This page collects calculated values of formation energy, mean nearest-neighbour distance and Fermi velocity for 11 crystals that contain germanium. All calculations were carried out in SIESTA 5.4.2 with vdW-DF-cx.

| crystal | formation energy (eV/atom) | mean nearest-neighbour distance (Å) | mean Fermi velocity (×10⁵ m/s) |
|---|---|---|---|
| GeSnPb2 (P-4m2) | 0.26 | 2.8293 | 6.41 |
| TaWGe (P3m1) | 0.31 | 2.6624 | 4.71 |
| ZrTiGe2 (P4/mmm) | -0.62 | 2.6598 | 3.47 |
| ZrTiGe2 (P-6m2) | -0.64 | 2.6445 | 3.84 |
| PtGe (NiAs type) | -0.35 | 2.6049 | 7.51 |
| ScInGeS (P3m1) | -0.75 | 2.6024 | 2.81 |
| NbGe2Sn (P-4m2) | 0.57 | 2.5806 | 3.44 |
| PtGe (wurtzite) | -0.13 | 2.4753 | 3.87 |
| PtGe (zinc blende) | 0.02 | 2.4207 | 9.30 |
| CoSiGe (half-Heusler) | -0.25 | 2.3858 | 6.13 |
| ZnGeN2 (P-6m2) | 0.51 | 1.8922 | 3.15 |

Among the crystals listed, PtGe (zinc blende) has the highest Fermi velocity, at 9.30 ×10⁵ m/s, while ScInGeS has the lowest, at 2.81 ×10⁵ m/s. Comparing the mean nearest-neighbour distance with the Fermi velocity across the table reveals no consistent pattern. Averaged over the 3 crystals that contain platinum, the Fermi velocity is 6.89 ×10⁵ m/s. The remaining crystals average 4.25 ×10⁵ m/s. Although their mean nearest-neighbour distances are almost equal, at 2.6049 Å and 2.5806 Å, PtGe (NiAs type) and NbGe2Sn differ markedly in Fermi velocity: 7.51 ×10⁵ m/s against 3.44 ×10⁵ m/s.